# Results of a calculation of band gaps for crystals that contain selenium

In a series of GPAW calculations with HSE06@PBE, the band gaps were determined for 9 crystals that contain selenium, and the table summarizes the outcome. The crystal structures were taken from an earlier relaxation with PBEsol. The mean atomic mass listed for each crystal follows from its formula alone and does not come from the calculations.

```
crystal            band gap (eV)  mean atomic mass (u)
Na4SeS (P4/mmm)            3.165                  33.8
Mg2SeS (R-3m)              2.946                  39.9
BaSeO4 (F-43m)             5.297                  46.7
MgBeSe2 (R-3m)             1.738                  47.8
MgCdSe2 (I-42d)            2.453                  73.7
BaSeO (Cc)                 2.698                  77.4
MgZnCd2Se4 (P3m1)          1.915                  78.8
Cd7HgSe8 (Cm)              1.224                 101.2
GaTlTeSe (Fmmm)            0.666                 120.2
```

Crystals with a larger band gap tend to have a lower mean atomic mass, although the trend is not strict. Not all crystals follow the trend, as BaSeO and MgBeSe2 show. The band gap is larger for BaSeO (2.698 eV versus 1.738 eV), but the mean atomic mass of BaSeO, 77.4 u, is higher than that of MgBeSe2, 47.8 u. At the upper end of the band gap values stands BaSeO4 with 5.297 eV, and at the lower end stands GaTlTeSe with 0.666 eV.